### Worked example with point defects in crystals that contain silicon and their distance to the site's neighbours and change in volume per atom

For this exercise we took 12 point defects in crystals that contain silicon and calculated their distance to the site's neighbours and change in volume per atom with r2SCAN, using the unnamed plane-wave code. The results are in the table.

```
crystal,crystal structure,defect,mean distance to neighbours (Å),change in volume (%)
WSi2,P6_222,16.7% S,2.660,2.6
CoNiSi4,P4/mmm,"Fe-doped, cell of 24 atoms",2.289,-0.1
SiSn5,P-3m1,"In-doped, cell of 36 atoms",2.733,-0.3
PdPt3Si2Ge2,Pm,"Al-doped, cell of 32 atoms",2.656,0.1
Si4Sn3,R3m,12.5% Al,2.611,1.0
SiGe,zinc blende,"Na-doped, cell of 54 atoms",2.770,0.9
SiGeSnN4,P2_1/m,"Ce-doped, cell of 28 atoms",2.172,2.3
CdAg2SiS4,Pmn2_1,"Sb-doped, cell of 32 atoms",2.496,2.8
CaAl8Au4Si,P4mm,"Ag-doped, cell of 28 atoms",2.600,0.3
SiC,R3m,"O-doped, cell of 70 atoms",2.005,0.1
Y2Si2O7,C2/m,12.5% Ga,1.815,1.6
BaSi2,P4_332,"Ge-doped, cell of 48 atoms",2.522,0.3
```

Sorting the crystals by change in volume per atom did not put the distance to the site's neighbours in any clear order.